Summary of elastic constant C12 and mean nearest-neighbour distance across crystals that contain molybdenum

I've put the elastic constant C12 and mean nearest-neighbour distance of 12 crystals that contain molybdenum into the table below. The figures come from PET-OMAD-S calculations run in UPET.

```
crystal             C12 (GPa)  mean nearest-neighbour distance (Å)
MoPb2 (P6_222)          65.17                               2.9438
Li2MoSnO6 (R3)          53.54                               1.9316
WMoO6 (P4/nmm)         177.52                               1.8160
WMo2N3 (P-3m1)         244.31                               2.1581
Nb2Mo (I4/mmm)         129.43                               2.7512
MoSiC2 (P-4m2)         106.50                               1.9232
TiTaAl5Mo (P4/mmm)     129.54                               2.7284
WMo5N6 (P-3m1)         238.39                               2.1552
Rh5Mo (P-62m)          200.01                               2.6606
TiMoN2 (P4/mmm)        309.61                               2.1227
Hf4Ta5MoSi6 (P3)       148.33                               2.6210
WMoO6 (Fm-3m)           44.99                               1.8977
```

TiMoN2 has the highest elastic constant C12 in the table, at 309.61 GPa, and WMoO6 (Fm-3m) the lowest, at 44.99 GPa. I can't see any clear relation between elastic constant C12 and mean nearest-neighbour distance in this table. The 3 crystals that contain nitrogen have a mean elastic constant C12 of 264.10 GPa, compared with 117.23 GPa for the rest.